## Point defects in crystals that contain oxygen and their calculated distance to the site's neighbours and change in volume per atom

Listed below are the distance to the site's neighbours and change in volume per atom of 9 point defects in crystals that contain oxygen. The numbers come from calculations with r2SCAN as the method and VASP 6.6.1 as the code.

| crystal | crystal structure | defect | mean distance to neighbours (Å) | change in volume (%) |
|---|---|---|---|---|
| Ba2ZrSnO6 | P4/mmm | La-doped, cell of 40 atoms | 2.272 | 3.809 |
| MgGeO3 | R-3 | In-doped, cell of 40 atoms | 2.202 | 3.523 |
| ReO3 | ReO3 type | Nb-doped, cell of 32 atoms | 1.941 | 1.227 |
| LiCrO2 | R-3m | P-doped, cell of 28 atoms | 2.302 | 5.626 |
| Mg2Zn3O5 | Cm | 16.7% Au | 2.250 | 2.018 |
| RuO2 | P4_2/mnm | F-doped, cell of 24 atoms | 2.090 | 1.007 |
| CaWO4 | I4_1/a | Mo-doped, cell of 24 atoms | 1.781 | −0.142 |
| HfSn3O8 | C222 | 4.17% N | 2.117 | 0.583 |
| SiGeN2O | P2_1 | 25% As | 2.337 | 4.295 |

The largest distance to the site's neighbours in this set belongs to SiGeN2O with 25% As (2.337 Å) and the smallest to Mo-doped CaWO4 (1.781 Å). The distance to the site's neighbours and the change in volume per atom move mostly in the same direction: a larger distance to the site's neighbours usually goes with a larger change in volume per atom. The tendency does not hold for HfSn3O8 with 4.17% N compared with Nb-doped ReO3. With 2.117 Å its distance to the site's neighbours is larger than the 1.941 Å of Nb-doped ReO3, while its change in volume per atom of 0.583 % is smaller than 1.227 %.